For 9 crystals of space group P3m1, the table lists Debye temperatures. These are calculated values, obtained with r2SCAN in VASP 6.6.1. I worked out the mean atomic mass from each formula, so it isn't a product of the calculations.

| crystal | elastic Debye temperature (K) | mean atomic mass (u) |
|---|---|---|
| AlIn2Bi3 | 168.9 | 147.3 |
| Cd2HgTeS2 | 170.6 | 102.9 |
| AlBAsN | 735.4 | 31.7 |
| Mg2HgSeS2 | 230.3 | 65.4 |
| AlGaInSb3 | 246.8 | 96.1 |
| Hg4SeS3 | 153.7 | 122.2 |
| Ga3SbAs2 | 311.1 | 80.1 |
| Cd2HgSe3 | 166.7 | 110.4 |
| MgCd2Te2Se | 179.5 | 97.2 |

Broadly, the higher the Debye temperature, the lower the mean atomic mass, though the rule is not strict. AlIn2Bi3 goes against this: its Debye temperature is higher than that of Hg4SeS3 (168.9 K against 153.7 K), yet its mean atomic mass is higher (147.3 u against 122.2 u).